For 13 crystals of space group Amm2 I calculated the mean nearest-neighbour distance and density with PBEsol, running the calculations in Quantum ESPRESSO 7.5. The results are in the table that follows. The column for mean atomic mass needs no calculation. It follows from the formula of each crystal.

```
crystal       mean nearest-neighbour distance (Å)  mean atomic mass (u)  density (g/cm³)
Li8SiGeO8                                  1.8076                    16            2.829
ScBN2                                      1.5953                    21            3.614
Al4P3N                                     2.1435                    27            2.550
MgSiSb2O8                                  1.8357                    35            4.661
Al2GaInP4                                  2.3819                    45            3.494
WMoO5                                      1.8971                    51            6.526
La4CrWO12                                  2.0186                    55            5.689
Ag5PS4Cl2                                  2.3218                    64            5.190
Mg2ZnHgSe2S2                               2.4375                    67            4.646
Zr2VRu3Si3                                 2.5027                    69            7.739
Ge7Sn                                      2.4791                    78            5.364
In5Cu3Sn3Sb                                2.7240                   104            7.442
Hf2Ga3Au3                                  2.8100                   145           13.990
```

The largest mean nearest-neighbour distance in the table belongs to Hf2Ga3Au3, at 2.8100 Å, and the smallest to ScBN2, at 1.5953 Å. On the whole, the mean atomic mass is higher where the mean nearest-neighbour distance is larger, though not in every case. The tendency does not hold for Al4P3N and WMoO5. The mean nearest-neighbour distance of Al4P3N is 2.1435 Å and that of WMoO5 is 1.8971 Å, but the mean atomic mass of Al4P3N, 27 u, is lower than the 51 u of WMoO5. Not all of these crystals are known to be makeable, and calculations of this kind cannot settle that. Some exist only on paper.